**Maximum shift of a host atom and defect formation energy across point defects in crystals that contain niobium**

The maximum shift of a host atom and defect formation energy shown below for 10 point defects in crystals that contain niobium were calculated with PET-OMat-S, with every run done in UPET 0.3.1.

```
crystal     crystal structure                                               defect  max. shift of a host atom (Å)  defect formation energy (eV)
Nb4CN3                   Fmm2   Nb vacancy (next to 2 C and 4 N), cell of 23 atoms                           0.15                         4.585
Ti2NbMoN4                P3m1  N vacancy (next to 3 Nb and 3 Ti), cell of 31 atoms                           0.05                         3.204
TaNbO5                   Pmm2                     H interstitial, cell of 29 atoms                           0.06                         2.621
TiTaNbC3                 P3m1                  Nb-on-Ti antisite, cell of 24 atoms                           0.03                         0.846
TaNb2C3                  Immm                  Ta-on-Nb antisite, cell of 30 atoms                           0.03                        -0.253
Hf2Nb2PC2N             I4/mmm                          P vacancy, cell of 31 atoms                           0.10                        -0.248
Cs2NbF6                 P-3m1                    Cs interstitial, cell of 28 atoms                           1.48                         1.321
Nb                        bcc                     C interstitial, cell of 33 atoms                           0.41                        -0.549
NbPt2Si3               Pmc2_1          Pt vacancy (10-fold site), cell of 23 atoms                           0.19                         2.254
TaNbCo6                P4/mmm                  Nb-on-Ta antisite, cell of 32 atoms                           0.00                         0.366
```

Knowing the maximum shift of a host atom of a crystal in this set tells us little about its defect formation energy. The maximum shift of a host atom ranges from 0.00 Å for the Nb-on-Ta antisite in TaNbCo6 to 1.48 Å for the Cs interstitial in Cs2NbF6. The defects are neutral, and their energies are for atoms exchanged with the pure elements.